**Median optical transition energy, extinction coefficient at 193 nm and density of crystals that contain tellurium: calculated values**

For 14 crystals that contain tellurium, the median optical transition energy, extinction coefficient at 193 nm and density were calculated with PBEsol, using VASP. The results are collected in the following table.

```
crystal,median optical transition energy (eV),extinction coefficient at 193 nm,density (g/cm³)
Bi2TeO6 (Cmce),6.431,1.415,8.8
Zn3Be2TeS4 (R3m),6.029,2.420,4.2
Mg2Zn3TeS4 (R3m),5.640,1.958,3.7
Al2TeS2 (I4_1md),5.425,2.065,3.3
Al2TeSeS (Cc),5.214,2.133,3.7
Al3GaTe2Se2S2 (P1),5.095,2.113,3.9
AlGaTeSeS (Cc),4.986,2.104,4.2
Ga2TeS2 (I4_1md),4.944,1.999,4.4
Ga2TeSeS (Cc),4.692,2.065,4.7
CuTeCN (P6_3mc),4.447,1.421,4.0
In2Te3 (I4_1md),3.871,2.035,5.0
CdCu2SiTe4 (Ama2),2.834,2.239,5.9
Pb3Te2Se (I4/mmm),1.975,1.780,8.3
Ge4Te3Se (Pm),1.408,2.154,6.2
```

Between the density and the extinction coefficient at 193 nm, no clear relation could be made out for these crystals. Among the crystals of the table, Zn3Be2TeS4 had the highest extinction coefficient at 193 nm, at 2.420, and Bi2TeO6 the lowest, at 1.415. Crystals that contain sulfur, of which there were 8, had a mean extinction coefficient at 193 nm of 2.107, compared with 1.841 for all others. These calculations said nothing about whether all the crystals could actually be made, and several existed only on paper.